# Calculated density of states at the Fermi level and formation energy of crystals that contain lead

We calculated the density of states at the Fermi level and formation energy of 8 crystals that contain lead with PBEsol. The runs were done in Quantum ESPRESSO 7.5. The table shows the results. The mean atomic mass is not a calculated result. It follows from the formula.

```
crystal,DOS at the Fermi level (states/eV per atom),formation energy (eV/atom),mean atomic mass (u)
TiTaPb2O6 (Fm-3m),0.28,-2.289,74
ZrNbPb2O6 (Pmm2),0.27,-2.287,69
ZrNbPb2O6 (P4/mmm),0.39,-2.273,69
Sr2RuPbO6 (I4/m),0.22,-1.800,58
TaPb2BiO6 (P4/mmm),0.19,-1.525,90
TiNbPb2Se6 (P-3m1),0.21,-0.606,103
Ge7Pb (P3m1),0.16,0.125,89
SiGe2Pb (P3m1),0.15,0.270,95
```

The density of states at the Fermi level is highest for ZrNbPb2O6 (P4/mmm) (0.39 states/eV per atom) and lowest for SiGe2Pb (0.15 states/eV per atom). The formation energy and the density of states at the Fermi level tend to move in opposite directions. A higher formation energy mostly goes with a lower density of states at the Fermi level. Compare ZrNbPb2O6 (P4/mmm) and TiTaPb2O6. ZrNbPb2O6 (P4/mmm) has a higher formation energy, -2.273 eV/atom against -2.289 eV/atom. Yet its density of states at the Fermi level is higher, 0.39 states/eV per atom against 0.28 states/eV per atom. Among the crystals, 5 contain oxygen. On average, their density of states at the Fermi level is 0.27 states/eV per atom. The remaining crystals average 0.17 states/eV per atom. The formation energy of TiTaPb2O6 is -2.289 eV/atom, that of ZrNbPb2O6 (P4/mmm) is -2.273 eV/atom. These are almost equal. The density of states at the Fermi level, however, is 0.28 states/eV per atom for TiTaPb2O6 and 0.39 states/eV per atom for ZrNbPb2O6 (P4/mmm).